**Crystals that contain iron: maximum zone-centre phonon frequency without LO shift, Debye temperature, Poisson's ratio and volume per atom**

The table lists the maximum zone-centre phonon frequency without LO shift, Debye temperature, Poisson's ratio and volume per atom of 11 crystals that contain iron. All values were calculated with MACE-MPA-0 in MACE.

| crystal | structure | max. phonon at Γ, no LO shift (cm⁻¹) | elastic Debye temperature (K) | Poisson's ratio | volume per atom (Å³) |
|---|---|---|---|---|---|
| MnFeNi2 | I-4m2 | 242 | 477 | 0.27 | 11.6 |
| FeCo2Ni2 | C2/m | 242 | 474 | 0.30 | 11.1 |
| MnFeCo3Pd3 | P2/m | 226 | 391 | 0.31 | 13.3 |
| Fe5Ni4Pt3 | Pm | 228 | 370 | 0.31 | 12.8 |
| FeCoNi | Imm2 | 222 | 433 | 0.32 | 11.3 |
| FeCo7 | Pmm2 | 229 | 434 | 0.32 | 11.0 |
| FeNiPt | Imm2 | 210 | 364 | 0.32 | 13.1 |
| FeNi2Pt | P3m1 | 262 | 352 | 0.33 | 12.8 |
| FeAuPd6 | P4/mmm | 204 | 291 | 0.34 | 15.4 |
| ZrFeH2 | Cmmm | 1414 | 443 | 0.36 | 9.0 |
| Ga2Fe3Mo3 | R-3m | 224 | 340 | 0.37 | 13.6 |

The highest Debye temperature here is 477 K, for MnFeNi2. The lowest is 291 K, for FeAuPd6. Where the Debye temperature is higher, the volume per atom is mostly smaller.

Compare MnFeNi2 with FeCo7. The Debye temperature of MnFeNi2 is higher, at 477 K versus 434 K. Its volume per atom, at 11.6 Å³ versus 11.0 Å³, is larger all the same. Split the table into the 4 crystals that contain cobalt and the rest. The mean Debye temperature is 433 K for the first group and 377 K for the second.